Computed maximum shift of a host atom, maximum atomic spin moment and gap between filled and empty levels for point defects in crystals that contain oxygen

Using VASP 6.6.1 at the r2SCAN level, we calculated the maximum shift of a host atom, maximum atomic spin moment and gap between filled and empty levels of 15 point defects in crystals that contain oxygen. The table summarizes the results.

| crystal | crystal structure | defect | max. shift of a host atom (Å) | max. spin moment of an atom (μB) | gap between filled and empty levels (eV) |
|---|---|---|---|---|---|
| MnO | R-3m | O interstitial, cell of 29 atoms | 0.57 | 4.4 | 0.39 |
| Fe3PO7 | R3m | P-on-Fe antisite, cell of 33 atoms | 0.79 | 4.1 | 0.04 |
| Ta2CoO6 | P4_2/mnm | Co-on-Ta antisite, cell of 36 atoms | 0.16 | 3.0 | 0.00 |
| MgV2O6 | C2/m | O vacancy (2-fold site), cell of 26 atoms | 0.37 | 1.6 | 0.58 |
| Li7NbO6 | R3 | Nb interstitial, cell of 29 atoms | 0.59 | 1.0 | 0.37 |
| HfO2 | I4_1/amd | Hf vacancy, cell of 29 atoms | 0.27 | 0.6 | 0.99 |
| Mg2Sn3O8 | P6_3mc | Mg vacancy (4-fold site), cell of 25 atoms | 0.21 | 0.6 | 0.70 |
| Lu2TaNbO8 | P2 | Lu vacancy (site 1 of 2), cell of 23 atoms | 0.30 | 0.5 | 0.58 |
| MgZnO2 | Pm | Mg vacancy (site 3 of 3), cell of 23 atoms | 0.26 | 0.5 | 0.00 |
| Mg2Zn3O5 | Cm | Zn vacancy (site 2 of 3), cell of 29 atoms | 0.22 | 0.3 | 0.00 |
| BaO | rock salt | Ba vacancy, cell of 31 atoms | 0.26 | 0.3 | 0.00 |
| Li2O | R-3m | Li vacancy, +1.6% biaxial strain in the (111) plane, cell of 23 atoms | 0.20 | 0.2 | 0.00 |
| Li3AlGa2O6 | C2/m | Li vacancy (site 2 of 2), cell of 35 atoms | 0.07 | 0.1 | 0.00 |
| NaTlO2 | R-3m | Na vacancy, cell of 27 atoms | 0.13 | 0.1 | 0.00 |
| LaCuSeO | P4/nmm | Cu-on-Se antisite, cell of 32 atoms | 0.11 | 0.1 | 0.00 |

With 0.79 Å, the P-on-Fe antisite in Fe3PO7 shows the largest maximum shift of a host atom. The Li vacancy in Li3AlGa2O6 shows the smallest, with 0.07 Å. A larger maximum atomic spin moment mostly goes with a larger maximum shift of a host atom. The trend does not hold for the Co-on-Ta antisite in Ta2CoO6 and the Lu vacancy in Lu2TaNbO8. Although the maximum atomic spin moment of the Co-on-Ta antisite in Ta2CoO6 is larger (3.0 μB versus 0.5 μB), its maximum shift of a host atom, 0.16 Å, is smaller than that of the Lu vacancy in Lu2TaNbO8, 0.30 Å.